## Point defects in crystals that contain niobium: maximum shift of a host atom, defect formation energy, density of states near the Fermi level and outward shift of the neighbours

Here are 6 point defects in crystals that contain niobium. Their maximum shift of a host atom, defect formation energy, density of states near the Fermi level and outward shift of the neighbours were calculated with PBEsol in GPAW.

| crystal | crystal structure | defect | max. shift of a host atom (Å) | defect formation energy (eV) | DOS within 0.4 eV of the Fermi level (states/eV per atom) | mean outward shift of neighbours (Å) |
|---|---|---|---|---|---|---|
| NbWS4 | – | S vacancy (next to 1 Nb and 2 W), sheet, cell of 35 atoms | 0.457 | 3.0 | 0.38 | 0.2 |
| NbMoGe4 | Pmc2_1 | Nb vacancy, cell of 23 atoms | 0.297 | 3.2 | 0.40 | 0.0 |
| Ta2NbSi6 | C222 | Si-on-Ta antisite, cell of 36 atoms | 0.238 | 4.2 | 0.32 | 0.0 |
| NbAlSiC | R3m | Al-on-Si antisite, cell of 28 atoms | 0.066 | 0.1 | 0.29 | 0.0 |
| TaNbAsP | Cm | P-on-As antisite (next to 2 Nb and 4 Ta), cell of 24 atoms | 0.049 | -0.8 | 0.22 | 0.0 |
| NbMoB4 | P6/mmm | Nb vacancy, cell of 23 atoms | 0.043 | 2.2 | 0.36 | 0.0 |

A higher density of states near the Fermi level usually goes with a higher defect formation energy. An exception: the S vacancy in NbWS4 has a higher density of states near the Fermi level than the Si-on-Ta antisite in Ta2NbSi6 (0.38 states/eV per atom, 0.32 states/eV per atom), and still its defect formation energy is lower (3.0 eV, 4.2 eV). The Nb vacancy in NbMoGe4 has the highest density of states near the Fermi level (0.40 states/eV per atom), the P-on-As antisite in TaNbAsP the lowest (0.22 states/eV per atom).

All defects are in the neutral state, with energies referenced to the pure elements as the source and sink of atoms.